The table below lists the density of states near the Fermi level and maximum atomic spin moment of 7 point defects in crystals that contain palladium, as calculated with r2SCAN in VASP 6.6.1. The crystal structures had been relaxed with PBE before these calculations were made.

```json
[
  {"crystal": "Ni3Pd", "crystal structure": "P4/mmm", "defect": "25% Ag", "DOS within 0.4 eV of the Fermi level (states/eV per atom)": 1.2, "max. spin moment of an atom (μB)": 0.829},
  {"crystal": "Ni2Pd", "crystal structure": "I4/mmm", "defect": "Au-doped, cell of 27 atoms", "DOS within 0.4 eV of the Fermi level (states/eV per atom)": 1.1, "max. spin moment of an atom (μB)": 0.871},
  {"crystal": "Co5Pd", "crystal structure": "P-6m2", "defect": "20% Fe", "DOS within 0.4 eV of the Fermi level (states/eV per atom)": 0.8, "max. spin moment of an atom (μB)": 2.917},
  {"crystal": "PdPt", "crystal structure": "P4/mmm", "defect": "25% Fe, −0.75% biaxial strain in the (001) plane", "DOS within 0.4 eV of the Fermi level (states/eV per atom)": 1.1, "max. spin moment of an atom (μB)": 3.558},
  {"crystal": "MnFe2Ni7Pd2", "crystal structure": "Pm", "defect": "14.3% Al", "DOS within 0.4 eV of the Fermi level (states/eV per atom)": 0.6, "max. spin moment of an atom (μB)": 3.814},
  {"crystal": "Fe3Ni4Pd2Pt3", "crystal structure": "Pmm2", "defect": "25% Mn", "DOS within 0.4 eV of the Fermi level (states/eV per atom)": 0.7, "max. spin moment of an atom (μB)": 3.922},
  {"crystal": "MnPd", "crystal structure": "CsCl type", "defect": "Co-doped, cell of 32 atoms", "DOS within 0.4 eV of the Fermi level (states/eV per atom)": 0.5, "max. spin moment of an atom (μB)": 4.178}
]
```

Crystals with a higher density of states near the Fermi level are generally found to have a smaller maximum atomic spin moment, although the trend is not followed in every case. If PdPt with 25% Fe is compared with Co5Pd with 20% Fe, the tendency is seen to be reversed. The density of states near the Fermi level of PdPt with 25% Fe (1.1 states/eV per atom) is higher than that of Co5Pd with 20% Fe (0.8 states/eV per atom), whereas its maximum atomic spin moment (3.558 μB) is larger than that of Co5Pd with 20% Fe (2.917 μB). At one end of the range lies Co-doped MnPd, whose maximum atomic spin moment of 4.178 μB is the largest in the table. At the other end lies Ni3Pd with 25% Ag, with 0.829 μB.